**Sheets that contain tellurium: calculated layer spacing, mean nearest-neighbour distance and interlayer binding energy**

For 8 sheets that contain tellurium, the layer spacing, mean nearest-neighbour distance and interlayer binding energy were calculated in UPET at the PET-OMAD-S+D3(BJ) level and are listed below.

```
crystal                                form  layer spacing (Å)  mean nearest-neighbour distance (Å)  binding energy of the two layers (J/m²)
Y2Te2Se                parallel, Te over Te            10.3733                                2.927                                     0.43
WTeS                    parallel, S over Te             6.8535                                2.505                                     0.73
BiSbTe3    turned 180°, Te over a deeper Te            10.0335                                3.017                                     0.69
ScSbTe2Se           turned 180°, Se over Sc             9.6597                                2.814                                     0.68
InTe                   parallel, Te over In             8.4316                                2.782                                     0.50
ScBiTeSe2           turned 180°, Te over Sc             9.5340                                2.791                                     0.72
BiSbTe2S                parallel, Te over S             9.4931                                2.922                                     0.67
InBiTe2Se              parallel, Te over Se             9.4124                                2.918                                     0.71
```

Of all entries, BiSbTe3 has the largest mean nearest-neighbour distance at 3.017 Å, while WTeS has the smallest at 2.505 Å. Crystals with a larger layer spacing mostly have a larger mean nearest-neighbour distance as well, though not in every case. One exception: ScSbTe2Se has the larger layer spacing (9.6597 Å against 9.4931 Å for BiSbTe2S), yet its mean nearest-neighbour distance (2.814 Å) is smaller than that of BiSbTe2S (2.922 Å). ScBiTeSe2 and InBiTe2Se form a further exception. ScBiTeSe2 has the larger layer spacing (9.5340 Å against 9.4124 Å), yet its mean nearest-neighbour distance (2.791 Å) is smaller than that of InBiTe2Se (2.918 Å).